# Calculated surface energy and net spin moment per atom for films that contain nickel

Below are surface energy and net spin moment per atom for 9 films that contain nickel. The values come from PBEsol calculations run in Quantum ESPRESSO.

| crystal | crystal structure | film | surface energy (J/m²) | net moment per atom (μB) |
|---|---|---|---|---|
| Fe2CoNi(110) | Pmmm | 4.0 Å | 2.4 | 2.01 |
| Co2NiPd(110) | Pmmm | 6.2 Å | 2.1 | 1.22 |
| FeNi3(100) | Pmmn | 6.0 Å | 2.4 | 1.22 |
| Fe3CoNiPt(110) | P4mm | 7.5 Å | 2.6 | 1.87 |
| FeNiB2(010) | Amm2 | 8.6 Å | 3.3 | 0.28 |
| Ni3Pd2(100) | C2/m | 3.7 Å | 2.2 | 0.63 |
| Co2NiGe(110) | Heusler | 7.9 Å | 2.0 | 0.69 |
| FeCoNi2(110) | P4mm | 3.5 Å | 2.7 | 1.54 |
| CoNiPt2(110) | Pmmm | 6.4 Å | 2.1 | 0.90 |

No clear link between surface energy and net spin moment per atom appears here. 2.01 μB for Fe2CoNi(110) is the largest net spin moment per atom listed. The smallest is 0.28 μB, for FeNiB2(010). Of the crystals listed, 6 contain cobalt. For them the net spin moment per atom averages 1.37 μB. The remaining crystals average 0.71 μB.